## Crystals of space group P4/mmm: shear modulus, minimum optical phonon frequency, Debye temperature and elastic constant C11

Below are 10 crystals of space group P4/mmm. For each, the shear modulus, minimum optical phonon frequency, Debye temperature and elastic constant C11 are given. The values come from PET-MAD-S 1.6 calculations in UPET 0.3.1.

```json
[
  {"crystal": "Cs2GeSnCl6", "shear modulus (GPa)": 13, "min. optical phonon at Γ (cm⁻¹)": -163, "elastic Debye temperature (K)": 200, "C11 (GPa)": 54},
  {"crystal": "Ti3Ru2W", "shear modulus (GPa)": 79, "min. optical phonon at Γ (cm⁻¹)": 94, "elastic Debye temperature (K)": 383, "C11 (GPa)": 314},
  {"crystal": "TiVCN", "shear modulus (GPa)": 149, "min. optical phonon at Γ (cm⁻¹)": 161, "elastic Debye temperature (K)": 812, "C11 (GPa)": 448},
  {"crystal": "LaIn2Sn", "shear modulus (GPa)": 25, "min. optical phonon at Γ (cm⁻¹)": 43, "elastic Debye temperature (K)": 203, "C11 (GPa)": 74},
  {"crystal": "Hg3PtTeSe3", "shear modulus (GPa)": 21, "min. optical phonon at Γ (cm⁻¹)": -85, "elastic Debye temperature (K)": 165, "C11 (GPa)": 106},
  {"crystal": "HfNbC2", "shear modulus (GPa)": 178, "min. optical phonon at Γ (cm⁻¹)": 161, "elastic Debye temperature (K)": 596, "C11 (GPa)": 489},
  {"crystal": "GeSnS2", "shear modulus (GPa)": 30, "min. optical phonon at Γ (cm⁻¹)": -166, "elastic Debye temperature (K)": 297, "C11 (GPa)": 95},
  {"crystal": "NbMo5", "shear modulus (GPa)": 90, "min. optical phonon at Γ (cm⁻¹)": 91, "elastic Debye temperature (K)": 396, "C11 (GPa)": 306},
  {"crystal": "NbCu2Ir", "shear modulus (GPa)": 46, "min. optical phonon at Γ (cm⁻¹)": 96, "elastic Debye temperature (K)": 270, "C11 (GPa)": 261},
  {"crystal": "Sr2VInO6", "shear modulus (GPa)": 87, "min. optical phonon at Γ (cm⁻¹)": -426, "elastic Debye temperature (K)": 553, "C11 (GPa)": 291}
]
```

The highest shear modulus belongs to HfNbC2, at 178 GPa. The lowest shear modulus belongs to Cs2GeSnCl6, at 13 GPa. There is a positive tendency. Where the Debye temperature is higher, the shear modulus is mostly higher too.

Not every pair fits. For Cs2GeSnCl6 the Debye temperature is 200 K and the shear modulus is 13 GPa. For Hg3PtTeSe3 they are 165 K and 21 GPa. The shear modulus of Cs2GeSnCl6 is lower, although its Debye temperature is higher. Crystals that contain tin: 3 entries, mean shear modulus 23 GPa. All others: mean shear modulus 93 GPa. In this table a negative frequency stands for an imaginary one. An imaginary frequency means the structure is not stable in this form.